Calculated values of the Poisson's ratio, lattice parameter a and bulk modulus follow for 9 crystals of space group F-43m that contain selenium. The method is MACE-MPA-0, and the program is MACE.

```
crystal      Poisson's ratio   a (Å)  bulk modulus (GPa)
Ta4FeTe4Se4            0.321  10.904               69.18
Ta4AlTe4Se4            0.306  11.022               63.01
Zn8SeS6O               0.308  10.761               69.22
MgCr4CdSe8             0.351  10.839               64.57
Al4FeHgSe8             0.346  10.814               64.31
InMo4Se8               0.312  10.431               74.60
GaNi4CuSe8             0.335  10.246               72.84
Ta4InTe4Se4            0.356  11.172               53.38
AlMo4Se8               0.308  10.270               82.63
```

In the table, AlMo4Se8 has the highest bulk modulus, at 82.63 GPa, and Ta4InTe4Se4 has the lowest bulk modulus, at 53.38 GPa. A higher bulk modulus generally goes with a smaller lattice parameter a. Ta4FeTe4Se4 and Al4FeHgSe8 run against this tendency. Ta4FeTe4Se4 has the higher bulk modulus, 69.18 GPa against 64.31 GPa, but its lattice parameter a, 10.904 Å, is larger than the 10.814 Å of Al4FeHgSe8. Of the crystals in the table, 3 contain tellurium. Their mean bulk modulus is 61.86 GPa, against 71.36 GPa for the remaining ones.